**Films with (10-10) faces: density of states near the Fermi level, mean nearest-neighbour distance, surface energy and work function**

For 7 films with (10-10) faces, the density of states near the Fermi level, mean nearest-neighbour distance, surface energy and work function were calculated with PBE in Quantum ESPRESSO 7.5 and collected in the table below.

<table>
<tr><th>crystal</th><th>crystal structure</th><th>film</th><th>DOS within 0.2 eV of the Fermi level (states/eV per atom)</th><th>mean nearest-neighbour distance (Å)</th><th>surface energy (J/m²)</th><th>work function (eV)</th></tr>
<tr><td>GaSe(10-10)</td><td>NiAs type</td><td>13.3 Å</td><td>0.358</td><td>2.7107</td><td>0.29</td><td>4.823</td></tr>
<tr><td>RuRe(10-10)</td><td>P-3m1</td><td>4.8 Å</td><td>1.241</td><td>2.6180</td><td>2.88</td><td>4.764</td></tr>
<tr><td>NiRu(10-10)</td><td>R-3m</td><td>4.5 Å</td><td>2.029</td><td>2.4656</td><td>2.51</td><td>4.737</td></tr>
<tr><td>NiCu2Ag(10-10)</td><td>P-3m1</td><td>9.2 Å</td><td>0.658</td><td>2.5148</td><td>0.99</td><td>4.720</td></tr>
<tr><td>Al2Si(10-10)</td><td>CdI2 type</td><td>22.2 Å</td><td>0.396</td><td>2.7062</td><td>0.82</td><td>4.194</td></tr>
<tr><td>HfN(10-10)</td><td>NiAs type</td><td>8.2 Å</td><td>0.353</td><td>2.2196</td><td>2.03</td><td>3.841</td></tr>
<tr><td>Nb2C(10-10)</td><td>CdI2 type</td><td>21.7 Å</td><td>0.590</td><td>2.1778</td><td>3.04</td><td>3.264</td></tr>
</table>

Where the mean nearest-neighbour distance was larger, the work function was mostly larger too. An example that did not follow was Al2Si(10-10) against NiRu(10-10). The mean nearest-neighbour distance was 2.7062 Å for Al2Si(10-10) and 2.4656 Å for NiRu(10-10), yet the work function of Al2Si(10-10) (4.194 eV) was smaller than that of NiRu(10-10) (4.737 eV). GaSe(10-10) came out with the largest work function (4.823 eV), while Nb2C(10-10) had the smallest (3.264 eV).